The table below gives elastic constant C11, shear modulus and elastic constant C33 for 10 crystals of three elements, all calculated with PET-OMat-S using UPET.

| crystal | C11 (GPa) | shear modulus (GPa) | C33 (GPa) |
|---|---|---|---|
| Fe6SiGe2 (P-62m) | 224.32 | 50 | 165.3 |
| Ga2TlAs3 (I-4m2) | 94.69 | 28 | 78.5 |
| Mn2Fe2Ni (I4mm) | 169.96 | 58 | 144.3 |
| LiFe6Si4 (R-3m) | 309.28 | 73 | 331.4 |
| Fe2SiGe (P-6m2) | 297.61 | 87 | 283.1 |
| ScTaPd6 (P4/mmm) | 250.38 | 83 | 239.7 |
| Si2PbC3 (P6_3mc) | 302.58 | 108 | 381.6 |
| CaMg2As2 (P-3m1) | 99.44 | 35 | 84.2 |
| InAgSe2 (P3m1) | 60.72 | 12 | 64.4 |
| ZrW5N6 (P-31m) | 567.14 | 220 | 778.4 |

Shear modulus ranges from 12 GPa for InAgSe2 up to 220 GPa for ZrW5N6. Crystals with a higher shear modulus mostly have a higher elastic constant C33 as well, though not in every case. One case against the trend: for Mn2Fe2Ni the shear modulus is 58 GPa and the elastic constant C33 is 144.3 GPa, for Fe6SiGe2 the shear modulus is 50 GPa and the elastic constant C33 is 165.3 GPa. The higher shear modulus here comes with the lower elastic constant C33.